### Crystals that contain magnesium: maximum zone-centre phonon frequency without LO shift, band gap, density and minimum optical phonon frequency

For a first look at crystals that contain magnesium, the table shows the maximum zone-centre phonon frequency without LO shift, band gap, density and minimum optical phonon frequency of 8 of them, as calculated with rev-vdW-DF2 in VASP 6.6.1.

| crystal | structure | max. phonon at Γ, no LO shift (cm⁻¹) | band gap (eV) | density (g/cm³) | min. optical phonon at Γ (cm⁻¹) |
|---|---|---|---|---|---|
| MgTiO3 | P4mm | 805.37 | 2.825 | 3.2 | 84.38 |
| MgSnO3 | R3m | 692.90 | 0.000 | 4.5 | 35.98 |
| MgIn2H8 | P-3m1 | 1871.85 | 2.976 | 2.7 | −48.09 |
| MgTiSe3 | P4mm | 400.87 | 0.537 | 3.6 | −25.85 |
| MgTe | R-3m | 250.46 | 1.997 | 3.8 | 59.98 |
| MgGa2Se4 | R-3m | 310.39 | 0.169 | 4.6 | 32.79 |
| Mg2CdSnO4 | Pm | 600.00 | 0.559 | 5.5 | 85.41 |
| MgSnS2 | P4mm | 366.07 | 0.638 | 3.5 | 68.09 |

The largest band gap belongs to MgIn2H8 (2.976 eV), and the smallest to MgSnO3 (0.000 eV). Crystals with a higher density mostly have a smaller band gap. Mg2CdSnO4 and MgSnO3 go against this. With 5.5 g/cm³, Mg2CdSnO4 has the higher density (for MgSnO3 it is 4.5 g/cm³), but the band gap of Mg2CdSnO4, 0.559 eV, is larger than that of MgSnO3, 0.000 eV. On average, the band gap is 0.399 eV for the 3 crystals that contain tin and 1.701 eV for the remaining ones. Phonon tables like this one list imaginary frequencies as negative values. Whenever one appears, the structure is not stable in this form.